The table below lists the minimum optical phonon frequency, formation energy and mean nearest-neighbour distance of 10 crystals that contain phosphorus, all calculated with PBEsol in the unnamed code.

| crystal | min. optical phonon at Γ (cm⁻¹) | formation energy (eV/atom) | mean nearest-neighbour distance (Å) |
|---|---|---|---|
| AlIn2P2N (P3m1) | 44.1 | −0.07 | 2.306 |
| ThP2C (R-3m) | −262.6 | −0.07 | 1.989 |
| ScBAsP (R3m) | 19.1 | −0.19 | 2.142 |
| AlIn4Sb2P3 (R3m) | 28.3 | −0.14 | 2.546 |
| CdGeAsP (R3m) | 44.3 | 0.10 | 2.448 |
| Ta6As5P (P-62m) | 111.1 | −0.67 | 2.568 |
| Al2SbP (P-4m2) | 91.5 | −0.28 | 2.471 |
| Ga5As3P2 (R3m) | 45.9 | −0.34 | 2.396 |
| AlIn2SbP2 (Imm2) | 48.9 | −0.19 | 2.526 |
| Ta2NbP3 (P-62c) | −68.8 | −0.43 | 2.419 |

In this set, Ta6As5P has the highest minimum optical phonon frequency, 111.1 cm⁻¹, and ThP2C the lowest, −262.6 cm⁻¹. Mean nearest-neighbour distance and minimum optical phonon frequency broadly move in the same direction in this set: a larger mean nearest-neighbour distance tends to come with a higher minimum optical phonon frequency. For AlIn4Sb2P3 and Ga5As3P2, the mean nearest-neighbour distance is 2.546 Å and 2.396 Å, and the minimum optical phonon frequency is 28.3 cm⁻¹ and 45.9 cm⁻¹. Here the crystal with the larger mean nearest-neighbour distance has the lower minimum optical phonon frequency, against the tendency. We see the same kind of exception with Ta2NbP3 and AlIn2P2N. Although the mean nearest-neighbour distance of Ta2NbP3 is larger (2.419 Å against 2.306 Å), its minimum optical phonon frequency is lower: −68.8 cm⁻¹ for Ta2NbP3 versus 44.1 cm⁻¹ for AlIn2P2N. In the phonon table, a negative frequency is how an imaginary frequency is reported. An imaginary mode tells you that the structure is not stable in this form.